Films with (11-20) faces: band gap, surface energy and density of states near the Fermi level

The table lists the band gap, surface energy and density of states near the Fermi level of 7 films with (11-20) faces. All values were calculated with r2SCAN in VASP.

| crystal | crystal structure | film | band gap (eV) | surface energy (J/m²) | DOS within 0.2 eV of the Fermi level (states/eV per atom) |
|---|---|---|---|---|---|
| Ti6NO2(11-20) | P-31m | 10.2 Å | 0.00 | 2.7 | 0.98 |
| Nb2PC(11-20) | P6_3/mmc | 6.5 Å | 0.00 | 2.5 | 0.51 |
| ThLuAl6(11-20) | P-6m2 | 12.6 Å | 0.00 | 1.4 | 0.44 |
| TiV2C2(11-20) | R-3m | 5.9 Å | 0.00 | 3.4 | 0.55 |
| YNbN2(11-20) | P6_3/mmc | 6.3 Å | 0.00 | 2.4 | 0.43 |
| Al6Ni2CuPt(11-20) | P3m1 | 8.2 Å | 0.00 | 1.6 | 0.37 |
| SrPt2Si(11-20) | P6_222 | 10.3 Å | 0.00 | 1.4 | 0.31 |

Crystals with a higher density of states near the Fermi level mostly have a higher surface energy as well. ThLuAl6(11-20) does not fit this pattern when set beside Al6Ni2CuPt(11-20). Its density of states near the Fermi level is higher, 0.44 states/eV per atom against 0.37 states/eV per atom. Its surface energy is lower, 1.4 J/m² against 1.6 J/m².